# Crystals of three elements: effective electron mass, shear modulus and Debye temperature

The table lists effective electron mass, shear modulus and Debye temperature for 10 crystals of three elements, calculated with PBE in SIESTA. The mean atomic mass follows directly from each formula and is not an output of the calculations.

| crystal | structure | electron mass (mₑ) | mean atomic mass (u) | shear modulus (GPa) | elastic Debye temperature (K) |
|---|---|---|---|---|---|
| ScIn3O6 | R3 | 0.250 | 49 | 62.0 | 449 |
| Cs4IBr3 | Im-3m | 0.312 | 112 | 8.6 | 133 |
| ScInO3 | R32 | 0.336 | 42 | 65.2 | 495 |
| Cs4ICl3 | Im-3m | 0.354 | 96 | 8.9 | 145 |
| KTlI2 | P-3m1 | 0.359 | 124 | 5.2 | 100 |
| Li4I3Br | Pm-3m | 0.449 | 61 | 15.3 | 220 |
| RuOsP4 | P2_1/c | 0.785 | 69 | 147.4 | 585 |
| KAuO2 | P2_1/c | 0.957 | 67 | 26.4 | 259 |
| ZrSO | P2_13 | 0.981 | 46 | 51.6 | 433 |
| HfPtGe | half-Heusler | 0.991 | 149 | 58.6 | 267 |

Crystals with a higher Debye temperature tend to have a higher shear modulus. Not every pair fits. Although the Debye temperature of ZrSO is higher than that of HfPtGe (433 K, 267 K), its shear modulus, 51.6 GPa, is lower than the 58.6 GPa of HfPtGe. No crystal in the table exceeds RuOsP4 in Debye temperature (585 K), and none falls below KTlI2 (100 K). Mean Debye temperature: 150 K for the 4 crystals that contain iodine, 415 K for the remaining ones.